### Computed density, lattice parameter a and band gap for crystals of space group I-42m that contain tellurium

Listed here are 7 crystals of space group I-42m that contain tellurium together with their density, lattice parameter a and band gap, which were computed with PBE0 using VASP. Unlike the other columns, the mean atomic mass is derived from the formula rather than calculated.

\begin{tabular}{lrrrr}
\hline
crystal & density (g/cm³) & a (Å) & mean atomic mass (u) & band gap (eV) \\
\hline
Cu2HgSnTe4 & 6.555 & 6.2652 & 120 & 1.01 \\
Cu2HgGeTe4 & 6.595 & 6.1776 & 114 & 1.01 \\
LiAlCd2Te4 & 4.903 & 6.4732 & 96 & 3.00 \\
NaAlCd2Te4 & 4.690 & 6.7590 & 98 & 2.61 \\
AlCd2AgTe4 & 5.477 & 6.4709 & 109 & 2.36 \\
AlCd2CuTe4 & 5.483 & 6.2899 & 103 & 2.40 \\
AlCd2AuTe4 & 6.125 & 6.3982 & 120 & 1.87 \\
\hline
\end{tabular}

At one end of the range stands NaAlCd2Te4, whose lattice parameter a of 6.7590 Å is the largest in the table, and at the other end Cu2HgGeTe4, with 6.1776 Å. In general, a higher density goes along with a smaller lattice parameter a in this set. The tendency does not hold for every pair. AlCd2AuTe4 has the higher density (6.125 g/cm³ against 5.483 g/cm³ for AlCd2CuTe4), yet its lattice parameter a of 6.3982 Å is larger than that of AlCd2CuTe4, at 6.2899 Å. Taken separately, the 3 crystals that contain copper average 6.2442 Å in lattice parameter a, and the rest average 6.5253 Å.